The values in the following table, the transverse speed of sound and elastic constant C44 of 9 crystals that contain carbon, were obtained from PET-MAD-S 1.6 calculations in UPET. The mean atomic mass needs no calculation of the crystal, since it follows from the formula alone.

| crystal | structure | transverse speed of sound (km/s) | C44 (GPa) | mean atomic mass (u) |
|---|---|---|---|---|
| MoGeC2 | R3m | 3.667 | 71 | 48.15 |
| VWCN | P3m1 | 3.296 | 161 | 65.20 |
| HfNbAlC | P-3m1 | 3.721 | 129 | 77.60 |
| Zr4CN3 | Pm-3m | 4.607 | 120 | 52.37 |
| La3ScC | Pm-3m | 1.913 | 15 | 94.74 |
| HfNbW4C6 | P3m1 | 3.149 | 176 | 89.90 |
| ScC | rock salt | 4.526 | 57 | 28.48 |
| Hf2TiC3 | I4/mmm | 4.134 | 162 | 73.48 |
| Al2CS | R-3m | 5.872 | 81 | 24.51 |

Crystals with a higher mean atomic mass tend to have a lower transverse speed of sound. Not every pair fits, however. Compared with VWCN, HfNbAlC has the higher mean atomic mass, 77.60 u against 65.20 u, and still its transverse speed of sound of 3.721 km/s is higher than the 3.296 km/s of VWCN. Of the crystals in the table, Al2CS has the highest transverse speed of sound, at 5.872 km/s, while La3ScC has the lowest, at 1.913 km/s.